**Crystals of three elements: minimum optical phonon frequency, maximum zone-centre phonon frequency without LO shift and volume per atom**

Below are 14 crystals of three elements with their minimum optical phonon frequency, maximum zone-centre phonon frequency without LO shift and volume per atom. The values come from MACE-MPA-0 calculations in MACE.

| crystal | structure | min. optical phonon at Γ (cm⁻¹) | max. phonon at Γ, no LO shift (cm⁻¹) | volume per atom (Å³) |
|---|---|---|---|---|
| PtIrSi2 | Pmn2_1 | 53 | 407 | 14.9 |
| MnPtSn | P4_2/mmc | 82 | 184 | 20.6 |
| Al2InP3 | I-4m2 | 91 | 427 | 22.5 |
| CoCu2Pt | P4mm | 100 | 227 | 12.8 |
| Nb3AlN4 | Pm-3m | -335 | 498 | 10.7 |
| Mg4ZnSe5 | I4/m | -28 | 214 | 20.5 |
| Ag3PO4 | P-43n | -37 | 905 | 14.4 |
| SiGeO4 | P6_3 | -56 | 1142 | 17.2 |
| Hf5GeN8 | F-43m | 41 | 780 | 12.7 |
| BaSrH4 | P4/mmm | 97 | 980 | 18.8 |
| Sc3GaN4 | P-6m2 | 142 | 562 | 13.0 |
| VCoAs2 | Pmn2_1 | 104 | 281 | 14.7 |
| Mn3Zn2Al | P4/mmm | 112 | 299 | 13.5 |
| Ta3Si4Ge2 | C2 | 112 | 357 | 15.0 |

At 22.5 Å³, the volume per atom of Al2InP3 is the largest in the table. That of Nb3AlN4, 10.7 Å³, is the smallest. Across this table, the volume per atom gives no clear guide to the maximum zone-centre phonon frequency without LO shift. A similar volume per atom need not mean a similar maximum zone-centre phonon frequency without LO shift: CoCu2Pt and Hf5GeN8 have volumes per atom of 12.8 Å³ and 12.7 Å³ but maximum zone-centre phonon frequencies without LO shift of 227 cm⁻¹ and 780 cm⁻¹. A negative frequency in the table stands for an imaginary phonon mode, so the structure is not stable in the form considered.